# Crystals that contain silicon compared by band gap on the k-point mesh, volume per atom, formation energy and net spin moment per atom

Take 9 crystals that contain silicon. Their band gap on the k-point mesh, volume per atom, formation energy and net spin moment per atom were worked out with PBE+U in VASP, and that is what the table shows. A gap below 0.1 eV counts as zero.

| crystal | gap on the k-point mesh (eV) | volume per atom (Å³) | formation energy (eV/atom) | net moment per atom (μB) |
|---|---|---|---|---|
| Sc3VSiO9 (P6_3) | 2.28 | 11.2 | -3.31 | 0.000 |
| EuSi4O9 (P-6c2) | 2.63 | 12.3 | -3.26 | 0.500 |
| LiCrSiO4 (Pnma) | 2.70 | 10.0 | -2.77 | 0.429 |
| LiMnSiO4 (P2_12_12_1) | 1.11 | 10.4 | -2.65 | 0.571 |
| Fe2SiO4 (Pnma) | 2.85 | 11.4 | -2.30 | 0.000 |
| CrAg5Si2O8 (C2) | 0.19 | 14.4 | -1.58 | 0.187 |
| Gd2CoSi3 (P6/mmm) | 0.00 | 18.9 | -0.74 | 2.376 |
| Eu2AlPd5Si4 (Pmmm) | 0.00 | 17.7 | -0.65 | 1.175 |
| EuMn2SiC (Cmcm) | 0.00 | 14.7 | -0.17 | 0.759 |

Of the crystals here, 6 contain oxygen. Their mean net spin moment per atom is 0.281 μB, against 1.437 μB for the others. On the whole, the larger the band gap on the k-point mesh, the smaller the net spin moment per atom, as a rule rather than without fail. Compare EuSi4O9 with CrAg5Si2O8. The band gap on the k-point mesh is larger for EuSi4O9 (2.63 eV against 0.19 eV), but the net spin moment per atom of EuSi4O9 is larger (0.500 μB against 0.187 μB). Likewise, if you compare LiCrSiO4 with Sc3VSiO9, you find that the band gap on the k-point mesh of LiCrSiO4 is larger, at 2.70 eV versus 2.28 eV, but the net spin moment per atom of LiCrSiO4 (0.429 μB) is larger than that of Sc3VSiO9 (0.000 μB).